For 8 crystals of four elements, the volume per atom, longitudinal speed of sound, transverse speed of sound and maximum zone-centre phonon frequency without LO shift were computed with MACE-MPA-0 in MACE, and the results appear in the table.

| crystal | structure | volume per atom (Å³) | longitudinal speed of sound (km/s) | transverse speed of sound (km/s) | max. phonon at Γ, no LO shift (cm⁻¹) |
|---|---|---|---|---|---|
| TiNi4SiO8 | F-43m | 10.1 | 7.304 | 3.83 | 758.5 |
| ZnIn4CdO8 | F-43m | 13.9 | 5.476 | 2.75 | 596.1 |
| Ta2NbCN2 | Amm2 | 11.6 | 5.868 | 2.80 | 567.5 |
| Y4GaAgHg2 | R-3m | 24.8 | 3.487 | 1.77 | 127.5 |
| Mg3TeSeS | Imm2 | 28.1 | 4.757 | 2.37 | 312.8 |
| SiGeSn2O8 | C2/m | 10.6 | 7.705 | 4.36 | 778.5 |
| SrHgPI | Pmm2 | 36.1 | 2.721 | 1.55 | 305.0 |
| MnFeCoNi | P2/m | 11.2 | 5.642 | 3.29 | 260.6 |

Crystals with a higher maximum zone-centre phonon frequency without LO shift mostly had a higher longitudinal speed of sound as well. One exception was Mg3TeSeS compared with MnFeCoNi. Its maximum zone-centre phonon frequency without LO shift was higher, at 312.8 cm⁻¹ versus 260.6 cm⁻¹, but its longitudinal speed of sound, at 4.757 km/s, was lower than the 5.642 km/s of MnFeCoNi.

At one end of the range was SiGeSn2O8, with a maximum zone-centre phonon frequency without LO shift of 778.5 cm⁻¹. At the other was Y4GaAgHg2, with 127.5 cm⁻¹. Averaged over the 3 crystals that contain oxygen, the maximum zone-centre phonon frequency without LO shift came to 711.0 cm⁻¹. For the others it was 314.7 cm⁻¹. Whether every one of these crystals could be made was not something the calculations could answer. Some were known only on paper.